### Calculated values: density of states near the Fermi level, mean nearest-neighbour distance and formation energy of crystals that contain ruthenium

We calculated the density of states near the Fermi level, mean nearest-neighbour distance and formation energy of 15 crystals that contain ruthenium with r2SCAN in the unnamed plane-wave code. The table collects the results.

| crystal | DOS within 0.2 eV of the Fermi level (states/eV per atom) | mean nearest-neighbour distance (Å) | formation energy (eV/atom) |
|---|---|---|---|
| NiAgRu2 (P4/mmm) | 1.206 | 2.59 | 0.55 |
| RuW3 (Cu3Au type) | 0.913 | 2.79 | 0.30 |
| IrRu2 (Immm) | 0.934 | 2.68 | 0.01 |
| AlCuRu2 (Pmm2) | 0.880 | 2.59 | -0.07 |
| Al2Cu3Ru3 (R-3m) | 0.666 | 2.47 | -0.12 |
| Ta5RuW4 (P4/mmm) | 0.494 | 2.78 | -0.19 |
| V7Ru (I4/mmm) | 1.080 | 2.55 | -0.20 |
| Ta2Al5Ru (P4/mmm) | 0.488 | 2.71 | -0.26 |
| Al6CoNiRu (P3m1) | 0.495 | 2.44 | -0.33 |
| Co2RuSi6 (Immm) | 0.414 | 2.32 | -0.35 |
| TaInRu2 (Heusler) | 0.128 | 2.74 | -0.43 |
| ZrNbRuC (P-6m2) | 0.600 | 2.36 | -0.49 |
| TiTaRu2 (Heusler) | 0.862 | 2.70 | -0.61 |
| HfTi2RuN4 (P4mm) | 0.500 | 2.08 | -1.32 |
| Sr2CaRuO6 (I4/m) | 0.313 | 2.08 | -2.40 |

- In the table, the highest density of states near the Fermi level belongs to NiAgRu2 (1.206 states/eV per atom) and the lowest density of states near the Fermi level to TaInRu2 (0.128 states/eV per atom).
- Crystals with a higher formation energy tend to have a higher density of states near the Fermi level.
- Against this tendency, Ta5RuW4 has a higher formation energy than TiTaRu2 (-0.19 eV/atom and -0.61 eV/atom) and still a lower density of states near the Fermi level (0.494 states/eV per atom and 0.862 states/eV per atom).